The band gaps of crystals of space group I-42d that contain nitrogen

We calculated the band gaps of 10 crystals of space group I-42d that contain nitrogen. The calculations used LDA and were run in GPAW 26.7.0. All structures come from an earlier relaxation with PBEsol. Unlike the other columns, the mean atomic mass was not calculated. It is taken from the formula.

| crystal | band gap (eV) | mean atomic mass (u) |
|---|---|---|
| MgCN2 | 3.964 | 16 |
| LiPN2 | 3.766 | 16 |
| CaCN2 | 3.418 | 20 |
| ZnCN2 | 3.392 | 26 |
| CuPN2 | 1.955 | 31 |
| MgGeN2 | 2.675 | 31 |
| CaGeN2 | 2.821 | 35 |
| CdCN2 | 2.433 | 38 |
| ZnGeN2 | 1.698 | 42 |
| InAlN2 | 1.411 | 42 |

The band gap ranges from 1.411 eV for InAlN2 to 3.964 eV for MgCN2. In general, a larger band gap goes with a lower mean atomic mass. An exception to the trend: CaGeN2 has a larger band gap than CuPN2 (2.821 eV against 1.955 eV), but a higher mean atomic mass (35 u against 31 u). Of the crystals in the table, 4 contain carbon. They average 3.302 eV in band gap. The remaining crystals average 2.388 eV. LDA usually gives band gaps that are smaller than measured values.